Computed values of Debye temperature and maximum zone-centre phonon frequency without LO shift for crystals that contain scandium

Listed in the table are the Debye temperature and maximum zone-centre phonon frequency without LO shift of 10 crystals that contain scandium, computed with PET-OMat-S using the UPET 0.3.1 code.

| crystal | structure | elastic Debye temperature (K) | max. phonon at Γ, no LO shift (cm⁻¹) |
|---|---|---|---|
| Y2ScN3 | Immm | 660.41 | 513.02 |
| ScAl2GaN4 | R-3m | 852.75 | 735.12 |
| ScTe | NiAs type | 268.15 | 213.79 |
| Sc2AlIn2N5 | C2/m | 627.73 | 607.94 |
| La3ScBr3 | Pm-3m | 197.16 | 154.11 |
| ScAl2N3 | I-4m2 | 707.09 | 728.42 |
| YSc2InN4 | P2/m | 620.60 | 592.52 |
| ScInN2 | C2/m | 581.01 | 558.81 |
| Sc2InN3 | I4/mmm | 654.65 | 558.62 |
| ScAl2GaN4 | P-42m | 651.98 | 684.65 |

A higher maximum zone-centre phonon frequency without LO shift and a higher Debye temperature tend to go together in these crystals, even if not every crystal fits the pattern. Not every pair follows this pattern. Compare Sc2AlIn2N5 and Y2ScN3: Sc2AlIn2N5 has the higher maximum zone-centre phonon frequency without LO shift, 607.94 cm⁻¹ to 513.02 cm⁻¹, and still its Debye temperature, 627.73 K, is lower than the 660.41 K of Y2ScN3.

We see a further exception when YSc2InN4 is compared with Sc2InN3. Here YSc2InN4 has the higher maximum zone-centre phonon frequency without LO shift, 592.52 cm⁻¹ against 558.62 cm⁻¹ for Sc2InN3. Its Debye temperature, however, is lower: 620.60 K for YSc2InN4 and 654.65 K for Sc2InN3. Averaged over the 4 crystals that contain aluminium, the Debye temperature is 709.89 K. For the remaining crystals the average is 497.00 K. Of all the crystals in the table, ScAl2GaN4 (R-3m) has the highest Debye temperature, at 852.75 K, and La3ScBr3 the lowest Debye temperature, at 197.16 K.